### Films that contain germanium and their surface energy and work function

Listed here are 10 films that contain germanium together with their surface energy and work function, each value having been calculated at the LDA level in CP2K 2026.2.

| crystal | crystal structure | film | surface energy (J/m²) | work function (eV) |
|---|---|---|---|---|
| ZrTiSi3Ge(100) | C2 | 8.7 Å | 1.81 | 4.346 |
| ZrGe(001) | Pnma | 10.8 Å | 1.67 | 4.139 |
| CoGe(001) | P2_13 | 4.6 Å | 1.65 | 4.582 |
| Ti2SiGe3(100) | C2 | 4.3 Å | 1.55 | 4.577 |
| ZrGeSb(101) | P4/nmm | 3.5 Å | 1.38 | 4.490 |
| Ti2SiGe(100) | C2/m | 8.7 Å | 1.36 | 3.914 |
| Si2Ge2SnC(010) | Imm2 | 5.8 Å | 1.21 | 4.944 |
| NiGe(11-20) | R-3m | 8.4 Å | 1.02 | 4.589 |
| Si3Ge2C(11-20) | P3m1 | 5.4 Å | 0.99 | 4.869 |
| Cu2GeSe3(010) | Imm2 | 11.7 Å | 0.47 | 4.821 |

The extremes of the surface energy in this set are ZrTiSi3Ge(100), at 1.81 J/m², and Cu2GeSe3(010), at 0.47 J/m², the former being the highest and the latter the lowest. A higher surface energy is usually accompanied by a smaller work function in this table. Not every pair follows the trend. CoGe(001), whose surface energy is higher than that of Ti2SiGe(100) (1.65 J/m² versus 1.36 J/m²), has a work function of 4.582 eV, which is larger than the 3.914 eV found for Ti2SiGe(100). Averaged over the 3 crystals that contain zirconium, the surface energy is 1.62 J/m². For the remaining crystals the average is 1.18 J/m².